The band gap and volume per atom of 15 crystals that contain gallium are listed below. They were computed with VASP, using r2SCAN. The mean atomic mass in the table was not calculated. It is taken from the formula.

```
crystal       structure  mean atomic mass (u)  band gap (eV)  volume per atom (Å³)
ZrHf2Ga            Pmm2                 129.5            0.0                  20.5
LiGa2Pd         Heusler                  63.2            0.0                  14.3
AlGaIn2Te3Se       Immm                  98.5            0.0                  26.8
LiGa2Ge         Heusler                  54.8            0.0                  17.6
AlGaFe2Co4       P4/mmm                  55.5            0.0                  11.3
Ga2SbAs              Cm                  84.0            0.0                  25.7
Y6AlGaC2           R-3m                  65.4            0.0                  23.1
Ga3In2Sb3N8          Pm                  57.3            0.2                  15.0
AlGaS2           I4/mcm                  40.2            0.4                  21.1
Ga2Te3             Imm2                 104.4            0.5                  32.2
Ga4SbAsP2            Pm                  67.2            0.6                  22.8
YSc6GaN8            P-1                  33.8            0.7                  11.7
Al3GaSb3P            Pm                  68.4            0.7                  26.9
Ga8As5P3             P2                  64.1            1.4                  21.8
Al3Ga2In3N8          Pm                  42.3            1.6                  12.5
```

The table shows a link between the two properties. A higher mean atomic mass mostly comes with a larger volume per atom. ZrHf2Ga and Y6AlGaC2 go against this tendency. The mean atomic mass of ZrHf2Ga is higher, 129.5 u against 65.4 u. Yet its volume per atom is smaller, 20.5 Å³ against 23.1 Å³. Among the crystals, 3 contain nitrogen. Their mean volume per atom is 13.1 Å³, against 22.0 Å³ for the rest. The volume per atom ranges from 11.3 Å³ for AlGaFe2Co4 to 32.2 Å³ for Ga2Te3.